Films with (11-20) faces that contain silver: work function, density of states near the Fermi level and surface energy

For 10 films with (11-20) faces that contain silver, the work function, density of states near the Fermi level and surface energy were computed at the PBE level in GPAW and are listed here.

```
crystal          crystal structure   film  work function (eV)  DOS within 0.2 eV of the Fermi level (states/eV per atom)  surface energy (J/m²)
LiAgH3(11-20)                  R3c  7.5 Å               4.378                                                      0.084                   0.22
AgSnTeSe(11-20)                R3m  6.3 Å               4.619                                                      0.317                   0.32
AgSbTe2(11-20)                R-3m  6.5 Å               4.600                                                      0.450                   0.36
CoAgAs4(11-20)                R-3m  6.3 Å               4.460                                                      0.497                   0.37
InAg(11-20)                WC type  6.5 Å               4.084                                                      0.404                   0.44
InAg3(11-20)                 P-6m2  9.2 Å               4.064                                                      0.345                   0.56
InAgAu3(11-20)                P3m1  9.2 Å               4.620                                                      0.365                   0.62
CoAgAs2(11-20)               P-3m1  5.7 Å               4.788                                                      0.817                   0.85
AlAg(11-20)                WC type  4.4 Å               4.347                                                      0.543                   0.96
CoAg(11-20)                   R-3m  8.1 Å               4.162                                                      1.104                   1.06
```

Crystals with a higher surface energy mostly had a higher density of states near the Fermi level as well, though not in every case. An exception to this was found in InAg3(11-20) compared with AgSbTe2(11-20): 0.56 J/m² against 0.36 J/m² for the surface energy, which is higher for InAg3(11-20), but 0.345 states/eV per atom against 0.450 states/eV per atom for the density of states near the Fermi level, which is lower for InAg3(11-20). The 3 crystals that contain cobalt had a mean density of states near the Fermi level of 0.806 states/eV per atom, the others one of 0.358 states/eV per atom. Of the crystals in the table, CoAg(11-20) had the highest density of states near the Fermi level (1.104 states/eV per atom) and LiAgH3(11-20) the lowest density of states near the Fermi level (0.084 states/eV per atom).